Crystals of space group R3m: density and mean nearest-neighbour distance

The table below lists density and mean nearest-neighbour distance for 11 crystals of space group R3m, calculated with MACE-MPA-0+D3(BJ) in MACE.

| crystal | density (g/cm³) | mean nearest-neighbour distance (Å) |
|---|---|---|
| GaInN2 | 6.5 | 1.9970 |
| GaInCdO4 | 6.6 | 2.0554 |
| Al2TeC | 4.4 | 2.1341 |
| ZnBe3Se4 | 4.6 | 2.2430 |
| ZnBeSe2 | 4.9 | 2.2807 |
| GaInP2 | 4.4 | 2.4147 |
| Al2SbP | 3.6 | 2.4263 |
| GaInAs2 | 5.4 | 2.5090 |
| CdHgS2 | 6.1 | 2.5484 |
| NiIBr | 5.7 | 2.6037 |
| HgPbTe2 | 7.6 | 2.8993 |

Among these crystals the density is highest for HgPbTe2 (7.6 g/cm³) and lowest for Al2SbP (3.6 g/cm³). In this table the density and the mean nearest-neighbour distance show no clear relation. For the series GaInN2 6.5 g/cm³, GaInP2 4.4 g/cm³, GaInAs2 5.4 g/cm³, with one element changing down a group, the density is not monotonic.